### Substitution energy and density of states near the Fermi level for a set of point defects in crystals that contain oxygen

Below are the substitution energy and density of states near the Fermi level of 10 point defects in crystals that contain oxygen. The values come from r2SCAN calculations done in GPAW 26.7.0, not from measurement.

```
crystal,crystal structure,defect,substitution energy (eV),DOS within 0.4 eV of the Fermi level (states/eV per atom)
HfWO4,Cmmm,"Ta-doped, cell of 24 atoms",-3.579,0.487
Ag5Pb2O6,P-31m,"Sn-doped, cell of 26 atoms",-2.132,0.113
HfTiW2O8,Cmmm,"F-doped, cell of 24 atoms",-0.322,0.307
RuBiO3,R3c,"Pb-doped, cell of 30 atoms",-0.311,0.652
CrO2,P4_2/mnm,"Sb-doped, cell of 24 atoms",1.188,0.258
TiNbIr2O8,Cmmm,"N-doped, cell of 24 atoms",2.651,0.229
InSnO4,I-4m2,"Pb-doped, cell of 30 atoms",2.709,1.041
CdO,rock salt,"N-doped, cell of 32 atoms",4.836,0.279
NbO,Pm-3m,"Bi-doped, cell of 24 atoms",4.871,0.352
Mg3CuO4,Pm-3m,"Au-doped, cell of 32 atoms",8.784,0.295
```

The highest substitution energy belongs to Au-doped Mg3CuO4, at 8.784 eV. The lowest belongs to Ta-doped HfWO4, at −3.579 eV. For these crystals, knowing the substitution energy tells you little about the density of states near the Fermi level.